Computed mean nearest-neighbour distance and density across crystals of space group P6_3/mmc

Here are calculated values for 12 crystals of space group P6_3/mmc, covering mean nearest-neighbour distance and density, obtained with PET-MAD-S 1.6 using UPET 0.3.1. The mean atomic mass in the table is not a calculated result but follows directly from the formula.

\begin{tabular}{lrrr}
\hline
crystal & mean nearest-neighbour distance (Å) & density (g/cm³) & mean atomic mass (u) \\
\hline
Al3BC3 & 1.988 & 3.01 & 18.3 \\
Nb3C2 & 2.175 & 7.46 & 60.5 \\
MoP & 2.455 & 7.31 & 63.5 \\
GaInS3 & 2.462 & 4.40 & 56.1 \\
InCu2 & 2.582 & 8.99 & 80.6 \\
LaCuSi & 2.699 & 5.94 & 76.8 \\
MgHfSi & 2.722 & 7.29 & 77.0 \\
CaAgAs & 2.791 & 5.51 & 74.3 \\
SrAgAs & 2.864 & 6.02 & 90.1 \\
BaAgAs & 2.946 & 6.38 & 106.7 \\
La2Mg17 & 3.045 & 2.47 & 36.4 \\
Ca2Ge & 3.102 & 3.21 & 50.9 \\
\hline
\end{tabular}

The density spans from 2.47 g/cm³ for La2Mg17 up to 8.99 g/cm³ for InCu2. Crystals with a higher density tend to have a higher mean atomic mass as well, though the trend is not strict. The trend breaks for Nb3C2 relative to SrAgAs, where a higher density (7.46 g/cm³ rather than 6.02 g/cm³) comes with a mean atomic mass that is lower, namely 60.5 u rather than 90.1 u. Even with heavier atoms, SrAgAs is less dense than Nb3C2, because the atoms in SrAgAs take up more room (24.85 Å³ per atom against 13.48 Å³). Density is mean atomic mass divided by volume per atom, so the volume difference is what decides it. Going down the group in the series CaAgAs 5.51 g/cm³, SrAgAs 6.02 g/cm³, BaAgAs 6.38 g/cm³, the density rises at every step.